Below are work function and density of states near the Fermi level of 17 films with (100) faces that contain germanium. All values come from PBE calculations in SIESTA. Structural relaxation preceded these calculations and was done with PBEsol.

```
crystal          crystal structure    film  work function (eV)  DOS within 0.2 eV of the Fermi level (states/eV per atom)
V2CoRhGe2(100)              Pmn2_1   3.7 Å                4.41                                                       1.19
LaPd2Ge2(100)               I4/mmm   6.5 Å                3.63                                                       0.88
CaMn2Ge2(100)               I4/mmm   5.9 Å                3.40                                                       0.67
TiVSi3Ge(100)                   C2   8.2 Å                4.12                                                       0.63
NiGe(100)                     Pnma   5.3 Å                4.36                                                       0.63
HfTiSi2Ge2(100)                 C2   4.3 Å                4.09                                                       0.59
TaMoSi2Ge2(100)               C2/m   8.1 Å                4.10                                                       0.58
CaNi2Ge2(100)               I4/mmm   8.1 Å                3.76                                                       0.58
WSiGe(100)                    I4mm   8.1 Å                4.64                                                       0.54
CoPdSiGe(100)                 P2_1   9.4 Å                4.46                                                       0.48
NiPtSiGe(100)               Pmn2_1   5.3 Å                4.43                                                       0.44
PdPtGe2(100)                Pmn2_1   7.3 Å                4.48                                                       0.43
NiPdGe2(100)                Pmn2_1   5.2 Å                4.26                                                       0.42
Ni2SiGe(100)                  P2_1  13.8 Å                4.44                                                       0.41
PdPtSiGe(100)               Pmn2_1   7.1 Å                4.55                                                       0.39
Si3Ge2C(100)                  Imm2   5.4 Å                4.82                                                       0.39
Pd2SiGe(100)                Pmn2_1   5.2 Å                4.38                                                       0.39
```

Averaged over the 10 crystals that contain silicon, the density of states near the Fermi level is 0.48 states/eV per atom. For the rest it is 0.69 states/eV per atom. Where the density of states near the Fermi level is higher, the work function is mostly smaller. The trend does not hold for WSiGe(100) and Pd2SiGe(100). With 0.54 states/eV per atom against 0.39 states/eV per atom, the density of states near the Fermi level of WSiGe(100) is higher, while its work function, 4.64 eV against 4.38 eV, is larger. The tendency also fails for V2CoRhGe2(100) and CaNi2Ge2(100). With density of states near the Fermi level values of 1.19 states/eV per atom and 0.58 states/eV per atom, V2CoRhGe2(100) has the higher density of states near the Fermi level, yet its work function, 4.41 eV, is larger than that of CaNi2Ge2(100), 3.76 eV.